# Table: mean nearest-neighbour distance and density for crystals that contain indium

Below are 9 crystals that contain indium with their mean nearest-neighbour distance and density. The values were calculated with PBEsol, using the unnamed plane-wave code. The mean atomic mass in the table is not a calculated result. It follows from the formula.

| crystal | structure | mean atomic mass (u) | mean nearest-neighbour distance (Å) | density (g/cm³) |
|---|---|---|---|---|
| In6SbAs4P | Cm | 95 | 2.614 | 5.50 |
| InNi3 | P6_3/mmc | 73 | 2.513 | 9.66 |
| GaIn6P7 | R3m | 70 | 2.502 | 4.70 |
| AlIn2As2P | Cm | 73 | 2.458 | 4.79 |
| GaIn4Sb3As2 | R3m | 104 | 2.674 | 5.63 |
| Ga2In2As3P | Pm | 78 | 2.466 | 5.28 |
| In2Co2Au | P3m1 | 109 | 2.554 | 10.93 |
| Ti2In5 | P4/mbm | 96 | 2.946 | 7.60 |
| In3Ru2Pb | Pmma | 126 | 2.748 | 9.77 |

The mean nearest-neighbour distance is largest for Ti2In5 (2.946 Å) and smallest for AlIn2As2P (2.458 Å). There is a tendency for the mean atomic mass to be higher in crystals whose mean nearest-neighbour distance is larger. Not every pair follows the tendency. Ti2In5 has a larger mean nearest-neighbour distance than In2Co2Au (2.946 Å against 2.554 Å), yet its mean atomic mass of 96 u is lower than the 109 u of In2Co2Au.